The following table contains calculated values of the outward shift of the neighbours, maximum shift of a host atom and defect formation energy for 11 scandium vacancies. The calculations were carried out in MACE 0.3.16 with MACE-MPA-0.

```
crystal    crystal structure                                       defect  mean outward shift of neighbours (Å)  max. shift of a host atom (Å)  defect formation energy (eV)
ScBAs2                    Cm  Sc vacancy (12-fold site), cell of 35 atoms                                  0.06                           0.40                           2.9
ScAlO3                   R-3                 Sc vacancy, cell of 39 atoms                                  0.10                           0.36                          11.5
ScAl2InN4               P3m1                 Sc vacancy, cell of 31 atoms                                  0.10                           0.23                           8.5
Sc3GaInN5                 Cm   Sc vacancy (site 3 of 3), cell of 29 atoms                                  0.16                           0.21                           7.0
YSc2In2N5                 Cm   Sc vacancy (site 2 of 2), cell of 29 atoms                                  0.19                           0.21                           6.8
ScInN2                P4/nmm                 Sc vacancy, cell of 31 atoms                                  0.13                           0.17                           6.6
ScSn3               P6_3/mmc                 Sc vacancy, cell of 23 atoms                                 -0.02                           0.14                           1.3
ScTiN2                  R-3m                 Sc vacancy, cell of 27 atoms                                  0.09                           0.10                           4.1
ScTaInC                P-6m2                 Sc vacancy, cell of 31 atoms                                  0.08                           0.09                           3.5
ScAl2            cubic Laves                 Sc vacancy, cell of 23 atoms                                  0.00                           0.07                           2.5
ScPt3             Cu3Au type                 Sc vacancy, cell of 31 atoms                                 -0.04                           0.04                           0.6
```

A larger maximum shift of a host atom tends to go with a higher defect formation energy in this table. An exception is found in the Sc vacancy in ScBAs2 and the Sc vacancy in Sc3GaInN5: the Sc vacancy in ScBAs2 has the larger maximum shift of a host atom of the two (0.40 Å against 0.21 Å), yet its defect formation energy is lower than that of the Sc vacancy in Sc3GaInN5 (2.9 eV against 7.0 eV). The Sc vacancy in ScBAs2 is found to have the largest maximum shift of a host atom in the table (0.40 Å), while the Sc vacancy in ScPt3 has the smallest (0.04 Å).